Crystals of three elements and their calculated volumes per atom

The table below lists the volumes per atom of 8 crystals of three elements, as calculated with PBEsol in GPAW. The mean atomic mass is taken from the chemical formula and does not depend on the calculations.

```
crystal            volume per atom (Å³)  mean atomic mass (u)
CdPbTe2 (R-3m)                    29.84                143.70
Ge4SeS7 (R3m)                     19.50                 49.49
TiNbAl6 (C2/m)                    15.65                 37.83
YRuB (P-62m)                      14.49                 66.93
Nb3Cr3Ga2 (R32)                   14.31                 71.77
AlCu12Sn3 (P-6m2)                 13.46                 71.60
Zr2TiO6 (P-3m1)                   10.23                 36.26
WMo2N3 (C2/m)                      9.82                 69.63
```

Looking at the volume per atom column, CdPbTe2 stands at the top with 29.84 Å³, whereas WMo2N3, at 9.82 Å³, has the smallest volume per atom of the table. No clear connection between the mean atomic mass and the volume per atom can be seen in these results.